Density of states near the Fermi level and Fermi velocity in crystals of three elements

This table gives calculated values of the density of states near the Fermi level and Fermi velocity for 8 crystals of three elements. The calculations were carried out with RPBE in Elk 10.4.9. All structures had first been relaxed using LDA, and these calculations start from the relaxed geometries. Unlike the other columns, the mean atomic mass is not calculated but is fixed by the chemical formula.

| crystal | structure | mean atomic mass (u) | DOS within 0.2 eV of the Fermi level (states/eV per atom) | mean Fermi velocity (×10⁵ m/s) |
|---|---|---|---|---|
| MnFeNi | P3m1 | 56 | 1.2 | 2.9 |
| AuHgPd2 | Heusler | 153 | 0.3 | 8.2 |
| GaSbN2 | P-4m2 | 55 | 0.4 | 4.2 |
| AuPd2Bi | Heusler | 155 | 0.3 | 8.3 |
| MnFeCo | P3m1 | 57 | 1.4 | 3.0 |
| MnFePd | P3m1 | 72 | 1.2 | 3.3 |
| InAuPd2 | Heusler | 131 | 0.4 | 9.3 |
| MnFePt | P3m1 | 102 | 1.3 | 3.2 |

Crystals with a higher density of states near the Fermi level tend to have a lower Fermi velocity, although the relation is not strict. The comparison of InAuPd2 with AuHgPd2 runs against this pattern. Although InAuPd2 has a higher density of states near the Fermi level (0.4 states/eV per atom versus 0.3 states/eV per atom), its Fermi velocity of 9.3 ×10⁵ m/s is higher than that of AuHgPd2 (8.2 ×10⁵ m/s). Grouping the table shows a difference in Fermi velocity: a mean of 8.6 ×10⁵ m/s for the 3 crystals that contain gold, and 3.3 ×10⁵ m/s for the rest.